**Results for crystals with the bcc structure: density and volume per atom**

We calculated the density and volume per atom of 12 crystals with the bcc structure with B3LYP, using VASP, and collect the results here.

```json
[
  {"crystal": "Bi", "density (g/cm³)": 10.8, "volume per atom (Å³)": 32.21},
  {"crystal": "In", "density (g/cm³)": 6.5, "volume per atom (Å³)": 29.12},
  {"crystal": "Sb", "density (g/cm³)": 7.2, "volume per atom (Å³)": 28.03},
  {"crystal": "Hf", "density (g/cm³)": 13.2, "volume per atom (Å³)": 22.37},
  {"crystal": "Li", "density (g/cm³)": 0.6, "volume per atom (Å³)": 20.21},
  {"crystal": "Au", "density (g/cm³)": 17.3, "volume per atom (Å³)": 18.96},
  {"crystal": "Nb", "density (g/cm³)": 8.6, "volume per atom (Å³)": 18.01},
  {"crystal": "Al", "density (g/cm³)": 2.6, "volume per atom (Å³)": 17.54},
  {"crystal": "Ti", "density (g/cm³)": 4.6, "volume per atom (Å³)": 17.33},
  {"crystal": "Zn", "density (g/cm³)": 6.6, "volume per atom (Å³)": 16.36},
  {"crystal": "Pt", "density (g/cm³)": 19.9, "volume per atom (Å³)": 16.29},
  {"crystal": "W", "density (g/cm³)": 18.8, "volume per atom (Å³)": 16.22}
]
```

The volume per atom spans from 16.22 Å³ for W to 32.21 Å³ for Bi. Sorting the crystals by volume per atom does not put them in any recognizable order of density. A useful relation: density equals mean atomic mass over volume per atom. Taking the mass in u and the volume in Å³, one multiplies by 1.6605 to obtain g/cm³. The volume per atom of Zn (16.36 Å³) is close to that of W (16.22 Å³), yet their density differs clearly, at 6.6 g/cm³ and 18.8 g/cm³.